### The mean nearest-neighbour distance, band gap, formation energy and density of crystals of space group Cm that contain phosphorus

For 12 crystals of space group Cm that contain phosphorus, the mean nearest-neighbour distance, band gap, formation energy and density were calculated with LDA using SIESTA, and the results are gathered in the following table.

| crystal | mean nearest-neighbour distance (Å) | band gap (eV) | formation energy (eV/atom) | density (g/cm³) |
|---|---|---|---|---|
| AlBP2 | 2.05 | 0.00 | -0.07 | 2.5 |
| In4As2PN | 2.38 | 0.00 | -0.11 | 5.8 |
| Ga5As3P2 | 2.38 | 0.93 | -0.35 | 4.9 |
| Ga3As2P | 2.39 | 0.86 | -0.34 | 5.0 |
| AlGa2InAsP3 | 2.39 | 0.90 | -0.36 | 4.3 |
| Al5As3P2 | 2.39 | 1.34 | -0.53 | 3.2 |
| AlGa4Sb2As2P | 2.44 | 0.51 | -0.26 | 5.1 |
| AlGaIn4As3P3 | 2.47 | 0.29 | -0.27 | 4.9 |
| AlIn5As2P4 | 2.47 | 0.75 | -0.26 | 4.9 |
| Ga4Bi2AsP | 2.48 | 0.00 | -0.06 | 6.4 |
| In5As3P2 | 2.57 | 0.00 | -0.21 | 5.4 |
| GaIn4Sb3P2 | 2.57 | 0.00 | -0.11 | 5.5 |

Of all the crystals listed, Ga4Bi2AsP shows the highest formation energy (-0.06 eV/atom), while the lowest formation energy belongs to Al5As3P2 (-0.53 eV/atom). The band gap and the formation energy tend to run in opposite directions here: a larger band gap usually goes together with a lower formation energy. AlIn5As2P4 runs against this tendency: its band gap of 0.75 eV is larger than that of AlGaIn4As3P3 (0.29 eV), yet its formation energy, -0.26 eV/atom, is higher than the -0.27 eV/atom found for AlGaIn4As3P3.